To get a feel for how such data can be read, we start from a table of 8 point defects in crystals that contain platinum. Their density of states near the Fermi level, distance to the site's neighbours and change in volume per atom were calculated with HSE12s in the unnamed code.

```
crystal      crystal structure                      defect  DOS within 0.4 eV of the Fermi level (states/eV per atom)  mean distance to neighbours (Å)  change in volume (%)
Pt                         fcc  Lu-doped, cell of 36 atoms                                                      1.050                            2.794                  1.19
Zr2PtIr3Si4              P-4m2  Hf-doped, cell of 30 atoms                                                      0.274                            3.093                 -0.12
PtMo3                    Pm-3n  Co-doped, cell of 32 atoms                                                      0.772                            2.734                 -0.39
Cu3Pt               Cu3Au type  Au-doped, cell of 32 atoms                                                      0.199                            2.658                  0.56
MgPd2Pt5                I4/mmm  In-doped, cell of 32 atoms                                                      0.600                            2.807                  1.01
Ag3Pt               Cu3Au type  Ni-doped, cell of 32 atoms                                                      0.242                            2.848                 -0.66
AlCuPt2                 P4/mmm  Au-doped, cell of 32 atoms                                                      0.179                            2.761                  1.47
AgPtBi2                  P-3m1  Sb-doped, cell of 36 atoms                                                      0.306                            2.847                 -0.45
```

Of all the crystals listed, Lu-doped Pt has the highest density of states near the Fermi level (1.050 states/eV per atom) and Au-doped AlCuPt2 the lowest (0.179 states/eV per atom). The density of states near the Fermi level and the distance to the site's neighbours do not seem to follow each other in any clear way for the crystals listed.